## Crystals that contain oxygen, volume per atom and elastic constant C11

For 8 crystals that contain oxygen, we calculated the volume per atom and elastic constant C11 with MACE-MPA-0+D3(BJ), using MACE. The results are collected in the following table.

```json
[
  {"crystal": "BaHfP2O8", "structure": "P-3m1", "volume per atom (Å³)": 15.245, "C11 (GPa)": 158},
  {"crystal": "LaIn2SbO6", "structure": "P-3m1", "volume per atom (Å³)": 15.224, "C11 (GPa)": 183},
  {"crystal": "BaTaSbO6", "structure": "F-43m", "volume per atom (Å³)": 14.245, "C11 (GPa)": 360},
  {"crystal": "Ca2TiSnO6", "structure": "P4/mmm", "volume per atom (Å³)": 12.359, "C11 (GPa)": 304},
  {"crystal": "LuGa3O6", "structure": "R3", "volume per atom (Å³)": 10.637, "C11 (GPa)": 314},
  {"crystal": "AlGaCu2O4", "structure": "P-3m1", "volume per atom (Å³)": 10.588, "C11 (GPa)": 248},
  {"crystal": "TiCd2SiO6", "structure": "Fm-3m", "volume per atom (Å³)": 10.275, "C11 (GPa)": 314},
  {"crystal": "ZnH2O2", "structure": "P-3m1", "volume per atom (Å³)": 8.277, "C11 (GPa)": 141}
]
```

BaTaSbO6 has the highest elastic constant C11 of all entries (360 GPa), while ZnH2O2 has the lowest (141 GPa). In this table, the volume per atom and the elastic constant C11 show no clear relation. Whether all of these crystals can be made is not something these calculations answer. A few of them are known only on paper.